## Computed gap between filled and empty levels and maximum atomic spin moment of selected point defects in crystals that contain lithium

This table holds calculated gap between filled and empty levels and maximum atomic spin moment for 13 point defects in crystals that contain lithium. The calculations used LAK as implemented in VASP 6.6.1. All structures had been relaxed with r2SCAN prior to the calculations.

| crystal | crystal structure | defect | gap between filled and empty levels (eV) | max. spin moment of an atom (μB) |
|---|---|---|---|---|
| Li3N | P6/mmm | O-doped, cell of 32 atoms | 0.000 | 0.06 |
| Li2TiO3 | C2/c | Li vacancy (site 2 of 2), cell of 35 atoms | 0.000 | 0.08 |
| Li3TaO4 | I-43m | Li vacancy, cell of 31 atoms | 0.000 | 0.14 |
| Li2TaNbO6 | R3 | Hf-doped, cell of 40 atoms | 0.000 | 0.15 |
| Li2S | antifluorite | Cd-doped, cell of 48 atoms | 0.825 | 0.25 |
| LiNbO2 | P6_3/mmc | B-doped, cell of 32 atoms | 0.000 | 0.30 |
| Li2PtH4 | I4/mmm | H vacancy, cell of 27 atoms | 0.916 | 0.33 |
| LiHS | Pmc2_1 | P-doped, cell of 24 atoms | 1.267 | 0.37 |
| Li2SiO3 | Cmc2_1 | B-doped, cell of 36 atoms | 1.069 | 0.42 |
| Li3BrCl2 | Immm | Te-doped, cell of 30 atoms | 1.588 | 0.44 |
| BaLiF3 | cubic perovskite | F interstitial, cell of 41 atoms | 1.538 | 0.45 |
| LiTaO3 | R3c | Al-doped, cell of 40 atoms | 0.806 | 0.52 |
| Li4Nb3Mn3Te2O16 | Cm | Li vacancy (site 2 of 4), cell of 27 atoms | 0.678 | 4.49 |

Mean gap between filled and empty levels: 0.365 eV for the 7 crystals that contain oxygen, 1.022 eV for the rest. A larger gap between filled and empty levels mostly goes with a larger maximum atomic spin moment in this table. One case against the trend: for P-doped LiHS the gap between filled and empty levels is 1.267 eV and the maximum atomic spin moment is 0.37 μB, for the Li vacancy in Li4Nb3Mn3Te2O16 the gap between filled and empty levels is 0.678 eV and the maximum atomic spin moment is 4.49 μB. The larger gap between filled and empty levels here comes with the smaller maximum atomic spin moment.